For 7 crystals that contain magnesium, the mean nearest-neighbour distance, density and formation energy were calculated with PET-OMat-S using UPET. The results are given in the table.

```
crystal,structure,mean nearest-neighbour distance (Å),density (g/cm³),formation energy (eV/atom)
Y2MgNiAg,Cmmm,2.81,5.45,-0.371
MgCdHg2Te3S,Aem2,2.70,5.94,-0.422
MgCdTe2,P3m1,2.84,4.59,-0.670
MgCu2SiS4,I-42m,2.24,3.37,-0.715
MgCdSe2,Pmn2_1,2.62,4.31,-0.937
BaCaMg4P4,P2/m,2.70,2.79,-0.937
Mg3Zn3Se4S2,Pmn2_1,2.46,3.74,-1.012
```

Among the listed crystals, the formation energy is highest for Y2MgNiAg (-0.371 eV/atom) and lowest for Mg3Zn3Se4S2 (-1.012 eV/atom). A higher formation energy is mostly accompanied by a higher density in this table. One deviation concerns MgCu2SiS4 and MgCdSe2: with -0.715 eV/atom against -0.937 eV/atom, MgCu2SiS4 has the higher formation energy, yet its density, 3.37 g/cm³, is lower than the 4.31 g/cm³ of MgCdSe2.